Table of density of states near the Fermi level and work function: films that contain tungsten

The table below lists the density of states near the Fermi level and work function of 7 films that contain tungsten, which I calculated with LDA in VASP. I did not relax the structures with the method used for these numbers. They were relaxed with PBEsol first.

| crystal | crystal structure | film | DOS within 0.2 eV of the Fermi level (states/eV per atom) | work function (eV) |
|---|---|---|---|---|
| TiW2(001) | Fmmm | 6.7 Å | 1.0 | 5.297 |
| VW(010) | Cmmm | 6.6 Å | 1.1 | 5.080 |
| TaW2(001) | Fmmm | 20.2 Å | 0.5 | 5.049 |
| WGe2(110) | I4/mmm | 11.7 Å | 0.6 | 4.644 |
| W2Mo5(001) | – | 11 Å, W at the surface | 0.9 | 4.465 |
| V7W2(111) | – | 8 Å, W at the surface | 1.1 | 4.394 |
| HfWO4(101) | P4/mmm | 5.7 Å | 0.6 | 4.087 |

Set side by side, the work functions and densities of states near the Fermi level of these crystals show no clear pattern. The work function ranges from 4.087 eV for HfWO4(101) to 5.297 eV for TiW2(001).